## Calculated maximum atomic spin moments of crystals that contain copper

Below are 15 crystals that contain copper with their maximum atomic spin moments, calculated with PBE using CP2K. Relaxation of the structures was done separately, with PBEsol. The mean atomic mass is not a calculated result. It follows from the formula.

| crystal | max. spin moment of an atom (μB) | mean atomic mass (u) |
|---|---|---|
| CuSO4 (Cmcm) | 0.803 | 26.6 |
| Zn3CuO4 (Cm) | 0.000 | 40.5 |
| CrCuSO (Pm) | 3.001 | 40.9 |
| Al3CoNiCu (Pm) | 0.612 | 43.7 |
| Al2CoCu (P4/mmm) | 0.556 | 44.1 |
| Sr2CuTeO6 (I4/m) | 0.736 | 46.2 |
| ZrCuWO6 (P4_2nm) | 0.718 | 48.3 |
| CrCuSnS4 (Imma) | 3.015 | 51.8 |
| CdCuO2 (Pmc2_1) | 0.661 | 52.0 |
| Cd3CuSn2O8 (Pm) | 0.673 | 54.7 |
| La4FeCuO8 (Cmmm) | 2.843 | 57.4 |
| ZrTiCu2 (P4mm) | 1.097 | 66.5 |
| CuPb2TeO6 (I4/m) | 0.719 | 70.2 |
| In2FeCu4Mo (R-3m) | 0.000 | 79.5 |
| Ti2CoCu2Pt2Ru (Pmmm) | 0.000 | 96.6 |

The 3 crystals that contain sulfur have a mean maximum atomic spin moment of 2.273 μB, the rest one of 0.718 μB. There is no obvious link between the maximum atomic spin moment and the mean atomic mass here.